# Crystals that contain carbon compared by shear modulus and transverse speed of sound

Listed here are 9 crystals that contain carbon together with their shear modulus and transverse speed of sound, each obtained from a Tersoff calculation in LAMMPS 22 Jul 2025.

| crystal | structure | shear modulus (GPa) | transverse speed of sound (km/s) |
|---|---|---|---|
| Si7C | P-43m | 71 | 5.3 |
| Si3C | Imm2 | 90 | 5.7 |
| SiC | zinc blende | 181 | 7.5 |
| SiC | R3m | 182 | 7.5 |
| SiC | P3m1 | 182 | 7.5 |
| SiC | P6_3mc | 182 | 7.5 |
| SiC | wurtzite | 183 | 7.5 |
| SiC7 | P-43m | 359 | 10.2 |
| SiC3 | Imm2 | 438 | 11.8 |

There is a broad tendency for the transverse speed of sound to follow the shear modulus, so that a higher shear modulus mostly comes with a higher transverse speed of sound. No crystal here exceeds SiC3 in shear modulus, and none falls below Si7C, whose value of 71 GPa compares with 438 GPa for SiC3.